Below are the calculated distance to the site's neighbours, change in volume per atom and density of states near the Fermi level of 9 point defects in crystals that contain zinc. All values were obtained with PBEsol in VASP.

| crystal | crystal structure | defect | mean distance to neighbours (Å) | change in volume (%) | DOS within 0.4 eV of the Fermi level (states/eV per atom) |
|---|---|---|---|---|---|
| Hf2ZnCuSi4 | P-4m2 | Al-doped, cell of 32 atoms | 2.5497 | 0.23 | 0.187 |
| SrZn13 | Fm-3c | Ga-doped, cell of 28 atoms | 2.6253 | 0.82 | 0.196 |
| ZnAl2Ga2Pt | R3m | 25% Cd | 2.6543 | 2.80 | 0.343 |
| Li4ZnAg2Ge | R3m | Al-doped, cell of 32 atoms | 2.6965 | 0.33 | 0.268 |
| ZnAl6Pd | Pmmm | 25% Au | 2.7736 | 0.80 | 0.339 |
| ZnPd6Pb | P4/mmm | Ag-doped, cell of 32 atoms | 2.7875 | -1.29 | 0.848 |
| ZrZnNi4 | F-43m | Hf-doped, cell of 24 atoms | 2.7889 | -0.32 | 0.685 |
| ScZn3 | P6_3/mmc | 16.7% Hf | 2.8407 | -0.50 | 0.467 |
| Mg5Zn | P2/m | Ag-doped, cell of 24 atoms | 3.0118 | -0.14 | 0.363 |

Crystals with a larger distance to the site's neighbours tend to have a higher density of states near the Fermi level. Ag-doped Mg5Zn and Ag-doped ZnPd6Pb run against this tendency: Ag-doped Mg5Zn has the larger distance to the site's neighbours (3.0118 Å against 2.7875 Å), yet its density of states near the Fermi level is lower (0.363 states/eV per atom against 0.848 states/eV per atom). ZnAl6Pd with 25% Au and Ag-doped ZnPd6Pb have nearly the same distance to the site's neighbours (2.7736 Å and 2.7875 Å), but their density of states near the Fermi level differs clearly: 0.339 states/eV per atom against 0.848 states/eV per atom.